# Results for sheets that contain tungsten: layer spacing and mean nearest-neighbour distance

I ran PET-OMAD-S+D3(BJ) calculations in UPET 0.3.1 for 10 sheets that contain tungsten, and the table gives the resulting layer spacing and mean nearest-neighbour distance.

```
crystal                 form  layer spacing (Å)  mean nearest-neighbour distance (Å)
WMo2S6              4 layers             5.8183                                 2.38
W2MoS6              2 layers             5.8467                                 2.39
WS2                 5 layers             5.8947                                 2.39
W3SeS5              2 layers             5.9419                                 2.40
WSeS                3 layers             6.0235                                 2.43
W2Se3S              2 layers             6.1760                                 2.45
WSe2                3 layers             6.2374                                 2.51
WPBr                2 layers             6.2629                                 2.48
WTeSe               2 layers             6.6140                                 2.58
WTeS     parallel, S over Te             6.8535                                 2.50
```

Crystals with a larger layer spacing mostly had a larger mean nearest-neighbour distance as well. WPBr and WSe2 did not fit this. The layer spacing of WPBr was larger (6.2629 Å against 6.2374 Å), but its mean nearest-neighbour distance was smaller, 2.48 Å against 2.51 Å.